For 7 crystals of space group P-6m2 that contain carbon, the table reports mean nearest-neighbour distance, density and density of states near the Fermi level as obtained from calculations with WC. These calculations were carried out in Quantum ESPRESSO.

```
crystal  mean nearest-neighbour distance (Å)  density (g/cm³)  DOS within 0.2 eV of the Fermi level (states/eV per atom)
TaWCN                                   2.19           15.293                                                      0.179
TaWC2                                   2.21           14.887                                                      0.415
WMoC2                                   2.19           12.244                                                      0.170
NbWC2                                   2.20           11.503                                                      0.436
TaNbCN                                  2.22           11.288                                                      0.499
TiWC2                                   2.17           10.182                                                      0.521
TaVCN                                   2.06            9.275                                                      0.482
```

- Where the density is higher, the density of states near the Fermi level is usually lower.
- TaWCN runs against this tendency when compared with WMoC2. Its density is higher, with 15.293 g/cm³ as opposed to 12.244 g/cm³. Its density of states near the Fermi level, however, is higher, with 0.179 states/eV per atom as opposed to 0.170 states/eV per atom.
- TiWC2 shows the highest density of states near the Fermi level in the table, with 0.521 states/eV per atom. WMoC2 lies at the other end, with 0.170 states/eV per atom.